## Fermi velocity and density of states near the Fermi level of crystals of two elements

Calculations with WC in PySCF 2.15.1 give the Fermi velocity and density of states near the Fermi level of 7 crystals of two elements, collected in the table below. The atoms sit where a prior relaxation with PBE placed them. No calculation was needed for the mean atomic mass, which the formula determines.

```
crystal           mean Fermi velocity (×10⁵ m/s)  DOS within 0.2 eV of the Fermi level (states/eV per atom)  mean atomic mass (u)
TaNb3 (Fm-3m)                               5.30                                                        1.5                 114.9
HoTe (rock salt)                            0.41                                                        7.2                 146.3
TbS (rock salt)                             2.97                                                        1.6                  95.5
SiSn (CsCl type)                           13.58                                                        0.5                  73.4
TaW2 (P-3m1)                                7.15                                                        0.4                 182.9
NbN (NiAs type)                             4.57                                                        0.2                  53.5
NiPt (CsCl type)                            3.15                                                        1.7                 126.9
```

By and large, the higher the density of states near the Fermi level, the lower the Fermi velocity. Not every pair fits. With a density of states near the Fermi level of 0.5 states/eV per atom, SiSn is ahead of NbN at 0.2 states/eV per atom, but its Fermi velocity of 13.58 ×10⁵ m/s is higher than the 4.57 ×10⁵ m/s of NbN. Looking at Fermi velocity alone, SiSn leads with 13.58 ×10⁵ m/s, and HoTe trails with 0.41 ×10⁵ m/s.